## Point defects in crystals that contain sulfur: maximum gap near the Fermi level and defect formation energy

Here are 10 point defects in crystals that contain sulfur. For each one the table gives the maximum gap near the Fermi level and defect formation energy. These are calculated values, from r2SCAN runs in VASP.

```
crystal     crystal structure                                            defect  max. gap near the Fermi level (eV)  defect formation energy (eV)
ZnHg3Se2S2               Pmm2                      Zn vacancy, cell of 31 atoms                               0.284                           3.2
FeS2                     Pnnm                      Fe vacancy, cell of 23 atoms                               0.625                           2.9
Be3Cd3SeS5               P3m1         S vacancy (site 3 of 5), cell of 35 atoms                               0.887                           4.8
ZrSeS                    Imma                      Se vacancy, cell of 23 atoms                               0.922                           3.1
PdS2                        –         S-on-Pd antisite, sheet, cell of 24 atoms                               1.107                           1.2
Cd2SeS                    R3m  S-on-Se antisite (site 2 of 2), cell of 32 atoms                               1.110                          -0.1
Au2SnS3                    Cc         S vacancy (site 1 of 3), cell of 35 atoms                               1.128                           1.3
Na6S5O                   P31m       Na vacancy (11-fold site), cell of 35 atoms                               1.374                           2.4
Zn4SeS3                 P-43m                Se-on-S antisite, cell of 32 atoms                               2.387                           0.3
Zn3BeS4                   R3m               Zn-on-Be antisite, cell of 32 atoms                               3.135                           0.2
```

The largest maximum gap near the Fermi level belongs to the Zn-on-Be antisite in Zn3BeS4, with 3.135 eV. The smallest maximum gap near the Fermi level belongs to the Zn vacancy in ZnHg3Se2S2, with 0.284 eV. Compare the maximum gap near the Fermi level with the defect formation energy. In most cases the crystal whose maximum gap near the Fermi level is larger has the lower defect formation energy. The Na vacancy in Na6S5O is an exception. Its maximum gap near the Fermi level is larger than that of the S-on-Pd antisite in PdS2 (1.374 eV against 1.107 eV). Yet its defect formation energy is higher: 2.4 eV against 1.2 eV. The Se-on-S antisite in Zn4SeS3 and the S-on-Se antisite in Cd2SeS also break the pattern. The Se-on-S antisite in Zn4SeS3 has the larger maximum gap near the Fermi level, at 2.387 eV against 1.110 eV. Yet its defect formation energy is higher: 0.3 eV against -0.1 eV. The mean maximum gap near the Fermi level is 1.935 eV for the 3 crystals that contain zinc, and 1.022 eV for the rest. The defects are neutral. Their energies are for atoms exchanged with the pure elements.